Calculated Fermi velocity and density of states near the Fermi level of crystals of three elements

None of the numbers below were measured. The Fermi velocity and density of states near the Fermi level of these 11 crystals of three elements were calculated with RPBE in PySCF. The atomic positions and cell shapes come from an earlier relaxation with PBEsol. The mean atomic mass is not a calculated result. It follows directly from each crystal's formula.

```
crystal     structure  mean Fermi velocity (×10⁵ m/s)  DOS within 0.2 eV of the Fermi level (states/eV per atom)  mean atomic mass (u)
DyNiSb   half-Heusler                           0.279                                                        4.6                   114
AlAgAu            R3m                          10.762                                                        0.3                   111
TiAlCo2        P4/mmm                           3.336                                                        0.4                    48
RuMoN2         P4/mmm                           3.231                                                        0.9                    56
In2PN          P4/mmm                           4.912                                                        0.4                    69
CoPtSi2        P4/mmm                           4.874                                                        0.6                    78
PtRhIr2        P4/mmm                           4.291                                                        1.2                   171
CoIrSi2        P4/mmm                           3.494                                                        0.7                    77
Al2PtRh        P4/mmm                           5.846                                                        0.4                    88
InAuSb2          P3m1                           6.533                                                        0.5                   139
CuAgN           P-6m2                           5.285                                                        0.4                    62
```

- There is a clear tendency here for a higher Fermi velocity to come with a lower density of states near the Fermi level.
- Not every crystal fits. CoPtSi2 has a Fermi velocity of 4.874 ×10⁵ m/s and TiAlCo2 one of 3.336 ×10⁵ m/s, so the Fermi velocity of CoPtSi2 is higher. Yet the density of states near the Fermi level of CoPtSi2 is higher: 0.6 states/eV per atom against 0.4 states/eV per atom.
- Averaged over the 3 crystals that contain aluminium, the Fermi velocity is 6.648 ×10⁵ m/s. Averaged over all the others, it is 4.112 ×10⁵ m/s.
- Of all the crystals here, AlAgAu has the highest Fermi velocity (10.762 ×10⁵ m/s) and DyNiSb the lowest (0.279 ×10⁵ m/s).